Density, volume per atom and formation energy of crystals that contain magnesium

Below are 13 crystals that contain magnesium with their density, volume per atom and formation energy, calculated with MACE-MPA-0 using MACE. The mean atomic mass comes straight from the formula, not from the calculations.

| crystal | structure | density (g/cm³) | volume per atom (Å³) | mean atomic mass (u) | formation energy (eV/atom) |
|---|---|---|---|---|---|
| MgCd5O6 | P31m | 5.86 | 16.1 | 57 | -1.41 |
| MgPbSeC | R3m | 5.62 | 23.8 | 81 | 0.50 |
| MgSn2O5 | Cmcm | 5.30 | 13.4 | 43 | -2.06 |
| MgZn2O3 | P31m | 4.57 | 12.3 | 34 | -1.97 |
| Mg2ZnCdO4 | P3m1 | 4.52 | 13.3 | 36 | -2.04 |
| MgZn3Se4 | Cm | 4.52 | 24.6 | 67 | -0.85 |
| Mg2ZnBeTe4 | R3m | 4.34 | 30.3 | 79 | -0.62 |
| Li2MgZrO4 | I-4m2 | 3.90 | 10.3 | 24 | -2.82 |
| Mg2Ge | I4/mcm | 3.24 | 20.7 | 40 | -0.11 |
| Ca2Li2Mg2O5 | P-3m1 | 3.06 | 11.0 | 20 | -2.63 |
| MgS | NiAs type | 2.63 | 17.8 | 28 | -1.40 |
| Mg2SeS | Cm | 2.63 | 25.2 | 40 | -1.34 |
| MgAl | Imma | 2.19 | 19.4 | 26 | 0.02 |

The largest volume per atom belongs to Mg2ZnBeTe4 (30.3 Å³), the smallest volume per atom to Li2MgZrO4 (10.3 Å³). Ordering the crystals by rising formation energy puts them roughly in order of rising volume per atom too.

Compare MgAl and Mg2SeS. The formation energy is 0.02 eV/atom for MgAl and -1.34 eV/atom for Mg2SeS, so MgAl has the higher formation energy. Still, its volume per atom of 19.4 Å³ is smaller than the 25.2 Å³ of Mg2SeS. In the table, 6 crystals contain oxygen. Their mean volume per atom is 12.7 Å³, compared with 23.1 Å³ for the rest.